**Computed ionisation energy, electron affinity and minimum direct gap for films with (110) faces**

Calculations with HSE06 in VASP 6.6.1 supply the ionisation energy, electron affinity and minimum direct gap of 10 films with (110) faces, which the following table sets side by side. All calculations start from crystal structures that r2SCAN has already relaxed.

| crystal | crystal structure | film | ionisation energy (eV) | electron affinity (eV) | minimum direct gap (eV) |
|---|---|---|---|---|---|
| ThSiO4(110) | I4_1/amd | 12.6 Å | 8.100 | 2.2 | 5.88 |
| NaH(110) | rock salt | 11.9 Å | 4.813 | 1.1 | 4.35 |
| CuI(110) | zinc blende | 10.5 Å | 5.601 | 2.7 | 2.93 |
| AlAs(110) | zinc blende | 8.0 Å | 5.852 | 4.0 | 2.44 |
| ZnO(110) | rock salt | 15.1 Å | 6.179 | 4.5 | 1.71 |
| HgCdTe2(110) | Pmc2_1 | 11.9 Å | 5.545 | 4.1 | 1.42 |
| InSb(110) | zinc blende | 6.9 Å | 4.968 | 4.2 | 1.41 |
| ZnSnSb2(110) | I-42d | 8.9 Å | 4.865 | 4.3 | 1.15 |
| InAs(110) | zinc blende | 17.2 Å | 5.201 | 4.2 | 1.03 |
| HgS(110) | zinc blende | 22.9 Å | 6.069 | 5.2 | 0.85 |

- ThSiO4(110) has the largest minimum direct gap in the table, 5.88 eV, while HgS(110) has the smallest, 0.85 eV.
- Sort the crystals by electron affinity, and their minimum direct gaps mostly run the other way.
- The trend does not hold for ZnO(110) and InAs(110). The electron affinity of ZnO(110) (4.5 eV) exceeds that of InAs(110) (4.2 eV), while the minimum direct gap of ZnO(110) (1.71 eV) is larger than the 1.03 eV of InAs(110).